A comparison of lattice parameter a and effective electron mass across crystals of space group I-4 that contain selenium

The following table lists 11 crystals of space group I-4 that contain selenium together with their lattice parameter a and effective electron mass, values that were obtained from HSE06 calculations carried out in VASP. It should be kept in mind that the mean atomic mass is determined by the formula and is not an outcome of the calculations.

```
crystal,mean atomic mass (u),a (Å),electron mass (mₑ)
InCdAgSiSe4,84.9,6.1749,0.397
AlCd2CuSe4,78.9,5.8870,0.134
AlCdCuHgSe4,89.9,5.8851,0.112
CdAgAuSiSe4,95.2,5.8486,0.109
AlAu2BSe4,93.5,5.7276,0.117
Ga4SiGeSe2,67.2,5.7200,0.080
Ga4Ge2SeS,66.9,5.6754,0.075
In4SeC2S,74.3,5.6308,0.099
TlCu2BSe4,82.3,5.5690,0.114
Ga4SeC2S,51.7,5.1576,0.310
Al4SeC2S,30.4,5.0921,0.307
```

Within this set, InCdAgSiSe4 has the largest lattice parameter a, at 6.1749 Å, whereas Al4SeC2S has the smallest lattice parameter a, at 5.0921 Å. There is a general tendency for the lattice parameter a to increase along with the mean atomic mass: a higher mean atomic mass usually goes together with a larger lattice parameter a.

An exception can be seen in CdAgAuSiSe4 compared with InCdAgSiSe4, since CdAgAuSiSe4 has a higher mean atomic mass (95.2 u as opposed to 84.9 u) but a smaller lattice parameter a (5.8486 Å as opposed to 6.1749 Å). Averaging the lattice parameter a separately gives 5.2935 Å for the 3 crystals that contain carbon and 5.8110 Å for the rest of the table. Each step down the group in the series Al4SeC2S 5.0921 Å, Ga4SeC2S 5.1576 Å, In4SeC2S 5.6308 Å brings an increase in the lattice parameter a.